# Table of distance to the site's neighbours and change in volume per atom for point defects in crystals that contain iron

Ran 8 point defects in crystals that contain iron in LAMMPS with EAM. The table lists the resulting distance to the site's neighbours and change in volume per atom.

```
crystal    crystal structure                      defect  mean distance to neighbours (Å)  change in volume (%)
Fe                       bcc                    3.12% Ni                           2.4808                  -0.1
FeCo               CsCl type  Pt-doped, cell of 32 atoms                           2.4794                  -0.1
Fe2Co3Cu3              P-4m2                    16.7% Ni                           2.5306                  -0.1
FeCo2                  P-3m1                    11.1% Pt                           2.5390                   0.5
Fe9Co7                 Pm-3m  Al-doped, cell of 32 atoms                           2.5067                   1.0
Fe6CoPt               P4/mmm  Au-doped, cell of 32 atoms                           2.5006                   1.2
FeNi                    Fmmm                      25% Cu                           2.5390                   1.5
Fe3Co4Ni5                 Pm                      10% Au                           2.5675                   2.1
```

Sorting by change in volume per atom roughly sorts by distance to the site's neighbours too. A larger change in volume per atom mostly goes with a larger distance to the site's neighbours. Au-doped Fe6CoPt and Fe2Co3Cu3 with 16.7% Ni go against this. Change in volume per atom: 1.2 % for Au-doped Fe6CoPt, -0.1 % for Fe2Co3Cu3 with 16.7% Ni. Distance to the site's neighbours: 2.5006 Å for Au-doped Fe6CoPt, 2.5306 Å for Fe2Co3Cu3 with 16.7% Ni. So Au-doped Fe6CoPt has the larger change in volume per atom but the smaller distance to the site's neighbours.